For 13 films that contain gallium, the ionisation energy, band gap and electron affinity were calculated with PBE using Quantum ESPRESSO 7.5, and the results are given below.

\begin{tabular}{lrrrrr}
\hline
crystal & crystal structure & film & ionisation energy (eV) & band gap (eV) & electron affinity (eV) \\
\hline
Al5Ga2N7(0001) & – & 15 Å, Ga at the surface & 4.7 & 2.215 & 2.519 \\
ScGaN2(010) & Pmmn & 6.7 Å & 4.2 & 1.661 & 2.546 \\
ScGaO3(100) & Pnma & 5.4 Å & 5.9 & 2.413 & 3.445 \\
GaAlN2(100) & – & 10 Å, Al at the surface & 5.9 & 2.331 & 3.525 \\
Al2Ga2BiSbP2(11-20) & – & 8 Å, Bi at the surface & 4.8 & 1.069 & 3.701 \\
GaAlSb2(11-20) & P3m1 & 11.0 Å & 4.8 & 0.952 & 3.880 \\
Al2GaAs3(100) & – & 8 Å, As at the surface & 5.2 & 1.142 & 4.089 \\
GaCuS2(110) & I-42d & 7.6 Å & 5.3 & 1.250 & 4.093 \\
AlGaInP3(010) & Imm2 & 8.0 Å & 5.4 & 1.285 & 4.097 \\
Al3GaSb3As(11-20) & R3m & 10.8 Å & 4.8 & 0.592 & 4.232 \\
GaBPN(11-20) & R3m & 8.0 Å & 5.2 & 0.877 & 4.313 \\
Ga2In2AsP3(11-20) & R3m & 6.1 Å & 5.2 & 0.573 & 4.648 \\
NbGaO4(100) & Cmmm & 9.8 Å & 6.8 & 0.148 & 6.604 \\
\hline
\end{tabular}

The band gap and the electron affinity tend to move in opposite directions: a larger band gap usually goes with a smaller electron affinity. AlGaInP3(010) and Al2Ga2BiSbP2(11-20) go against this tendency. The band gap of AlGaInP3(010) is larger (1.285 eV against 1.069 eV), yet its electron affinity is larger: 4.097 eV against 3.701 eV. ScGaO3(100) has the largest band gap, 2.413 eV, while NbGaO4(100) has the smallest, 0.148 eV.